## Crystals that contain aluminium: density and volume per atom

The table lists the density and volume per atom of 6 crystals that contain aluminium, calculated with r2SCAN in the unnamed plane-wave code. The mean atomic masses are determined by the formulas, not by the calculations.

```
crystal     structure  density (g/cm³)  mean atomic mass (u)  volume per atom (Å³)
AlP       zinc blende             2.34                    29                  20.6
Sc2Al          I4/mmm             3.05                    39                  21.2
TiAl           P4/mmm             3.87                    37                  16.1
Cr2AlC       P6_3/mmc             5.45                    36                  10.9
CaAl2Ge2        P-3m1             3.69                    48                  21.5
Ti3AlC2      P6_3/mmc             4.25                    32                  12.7
```

There is a general tendency for the density to be lower where the volume per atom is larger. Compare CaAl2Ge2 (volume per atom 21.5 Å³, density 3.69 g/cm³) with AlP (volume per atom 20.6 Å³, density 2.34 g/cm³). The volume per atom is larger for CaAl2Ge2, but the density is higher, contrary to the tendency. Density is mean atomic mass divided by volume per atom. For CaAl2Ge2 the volume per atom is larger than for AlP, but the mean atomic mass is larger still: 48 u against 29 u. Therefore CaAl2Ge2 is denser. Of the crystals listed, CaAl2Ge2 has the largest volume per atom, 21.5 Å³, and Cr2AlC has the smallest, 10.9 Å³.